# Results: gap between filled and empty levels, maximum shift of a host atom and outward shift of the neighbours of point defects in crystals that contain silicon

The values of gap between filled and empty levels, maximum shift of a host atom and outward shift of the neighbours shown here for 11 point defects in crystals that contain silicon come from GFN1-xTB calculations carried out in tblite.

| crystal | crystal structure | defect | gap between filled and empty levels (eV) | max. shift of a host atom (Å) | mean outward shift of neighbours (Å) |
|---|---|---|---|---|---|
| Si4SnC5 | P3m1 | Sn-on-Si antisite (site 4 of 4), cell of 30 atoms | 1.937 | 0.201 | 0.20 |
| Si7Ge3 | Cm | Ge-on-Si antisite (site 7 of 7), cell of 30 atoms | 0.409 | 0.051 | 0.05 |
| Si3Ge | R3m | Si-on-Ge antisite, cell of 28 atoms | 0.366 | 0.056 | -0.06 |
| Si3Ge2 | R3m | Si-on-Ge antisite (site 1 of 4), cell of 40 atoms | 0.327 | 0.051 | -0.05 |
| Si3Ge7 | R3m | Ge-on-Si antisite (site 2 of 3), cell of 30 atoms | 0.224 | 0.032 | 0.03 |
| SiGe6 | R-3m | Ge-on-Si antisite, cell of 56 atoms | 0.054 | 0.037 | 0.03 |
| Si4Ge5Sn | Cm | Ge vacancy (site 5 of 5), cell of 29 atoms | 0.000 | 1.856 | -0.50 |
| SiGe | P-3m1 | Si-on-Ge antisite, cell of 36 atoms | 0.000 | 0.050 | -0.04 |
| Si7Sn | P-43m | Si-on-Sn antisite, cell of 64 atoms | 0.000 | 0.192 | -0.19 |
| SiGe3 | C2/m | Si-on-Ge antisite (next to 4 Ge), +1% biaxial strain in the (11-20) plane, cell of 32 atoms | 0.000 | 0.030 | -0.03 |
| Si3Ge4Sn | P-4m2 | Si vacancy (site 2 of 2), cell of 31 atoms | 0.000 | 0.132 | -0.12 |

The gap between filled and empty levels and the outward shift of the neighbours go roughly together in this table, in that a larger gap between filled and empty levels usually comes with a larger outward shift of the neighbours. One exception is the Si-on-Ge antisite in Si3Ge against the Ge-on-Si antisite in SiGe6: the Si-on-Ge antisite in Si3Ge has the larger gap between filled and empty levels (0.366 eV against 0.054 eV), yet its outward shift of the neighbours is smaller, at -0.06 Å compared with 0.03 Å. Likewise, the Si-on-Ge antisite in Si3Ge2 and the Si-on-Ge antisite in SiGe3 do not follow the trend. The gap between filled and empty levels of the Si-on-Ge antisite in Si3Ge2 is larger, at 0.327 eV against 0.000 eV for the Si-on-Ge antisite in SiGe3, yet the outward shift of the neighbours of the Si-on-Ge antisite in Si3Ge2, -0.05 Å, is smaller than that of the Si-on-Ge antisite in SiGe3, -0.03 Å.